Below are 10 films that contain iron. For each one the table gives the net spin moment per atom, work function and density of states near the Fermi level, as calculated with PBE in SIESTA 5.4.2. Structure relaxation was done separately, with PBEsol, ahead of the calculations reported here.

```
crystal	crystal structure	film	net moment per atom (μB)	work function (eV)	DOS within 0.2 eV of the Fermi level (states/eV per atom)
FeCo(001)	Imma	4.0 Å	2.258	4.58	0.7
MnFeCo2(010)	Imm2	8.0 Å	2.305	4.45	0.9
FeSb(10-10)	NiAs type	3.4 Å	1.198	4.37	1.1
MnFeNi2(100)	I-4m2	5.2 Å	1.884	4.36	1.1
AlFe2Co(110)	P4/mmm	3.8 Å	1.631	4.33	0.8
FeGe2(101)	I4/mcm	5.6 Å	0.487	4.25	0.7
FeCo4(100)	C2/m	7.1 Å	1.900	4.20	1.0
Fe2O3(0001)	R-3c	8.8 Å	0.798	3.61	0.8
FeCoB(010)	Ima2	10.0 Å	1.079	3.38	0.8
RbFe2Bi2(101)	I4/mmm	7.0 Å	1.022	2.74	0.7
```

On the whole, net spin moment per atom and work function go together here: where the net spin moment per atom is larger, the work function is usually larger too. Counterexample: FeCo4(100), net spin moment per atom 1.900 μB, work function 4.20 eV, against FeSb(10-10), net spin moment per atom 1.198 μB, work function 4.37 eV. The net spin moment per atom is larger for FeCo4(100), the work function smaller. Of the crystals listed, 5 contain cobalt. Their mean net spin moment per atom is 1.835 μB, while the others have a mean of 1.078 μB. At the top end of the net spin moment per atom range sits MnFeCo2(010) with 2.305 μB, and at the bottom end sits FeGe2(101) with 0.487 μB.